# Computed net spin moment per atom, shear modulus and elastic constant C13 for crystals of space group P6_3/mmc

Calculated values of the net spin moment per atom, shear modulus and elastic constant C13 for 7 crystals of space group P6_3/mmc are summarized below. The calculations used PBEsol as implemented in the unnamed code.

| crystal | net moment per atom (μB) | shear modulus (GPa) | C13 (GPa) |
|---|---|---|---|
| Rb3Mo2Cl9 | 0.3 | 6.43 | 6 |
| Rb3Cr2Cl9 | 0.4 | 6.56 | 5 |
| TiAg3 | 0.2 | 37.06 | 80 |
| MnPtGe | 1.1 | 38.51 | 86 |
| MnNiSn | 1.1 | 48.17 | 54 |
| CeNiAs | 0.3 | 53.83 | 67 |
| Mn3Si | 1.0 | 63.55 | 117 |

In general, the shear modulus is higher where the elastic constant C13 is higher, with some exceptions. TiAg3 runs against this trend. Its elastic constant C13 is higher than that of MnNiSn (80 GPa against 54 GPa), yet its shear modulus is lower (37.06 GPa against 48.17 GPa). Averaged over the 3 crystals that contain manganese, the shear modulus is 50.08 GPa. For the remaining crystals, the average is 25.97 GPa. The values of the shear modulus span a range between Rb3Mo2Cl9, at 6.43 GPa, and Mn3Si, at 63.55 GPa.